Table of crystals that contain carbon with their elastic constant C11 and elastic constant C13

For 14 crystals that contain carbon, the table gives the elastic constant C11 and elastic constant C13 that MACE-MPA-0 calculations in MACE 0.3.16 yield. The mean atomic mass in the table follows from the formula rather than from the calculations.

```
crystal	C11 (GPa)	mean atomic mass (u)	C13 (GPa)
NbC (WC type)	469.26	52.46	247.45
Ta3W3C4 (P3m1)	499.29	114.24	239.87
TaNbCrC3 (P3m1)	523.28	60.31	210.98
HfWCN (R3m)	434.55	97.09	206.33
TiMoCN (P4mm)	523.66	42.46	145.74
Ti2TaCN2 (P3m1)	495.80	52.78	128.65
CrAlMoC (P6_3mc)	295.54	46.73	124.49
Hf4Al2CO (P-3m1)	223.65	99.49	104.99
Zr6AlSiC4 (P-6m2)	324.47	54.20	100.63
HfSi7C8 (R3m)	357.16	29.45	84.74
Al2TeC (I-42d)	137.08	48.39	69.29
Hf2Si3C5 (R3m)	189.99	50.13	66.60
CaPCN (R3m)	50.92	24.27	39.42
CaMnB4C4 (P4/m)	371.59	18.63	33.76
```

Crystals with a higher elastic constant C11 mostly have a higher elastic constant C13 as well. The tendency does not hold for TiMoCN and NbC. Although TiMoCN has a higher elastic constant C11 (523.66 GPa against 469.26 GPa), its elastic constant C13 is lower than that of NbC (145.74 GPa against 247.45 GPa). Crystals that contain tantalum, 3 in this table, reach a mean elastic constant C11 of 506.12 GPa, while the others average 307.08 GPa. A similar elastic constant C11, 499.29 GPa for Ta3W3C4 and 495.80 GPa for Ti2TaCN2, does not bring a similar elastic constant C13. The values are 239.87 GPa and 128.65 GPa. Of all entries, TiMoCN has the highest elastic constant C11, at 523.66 GPa, and CaPCN the lowest elastic constant C11, at 50.92 GPa.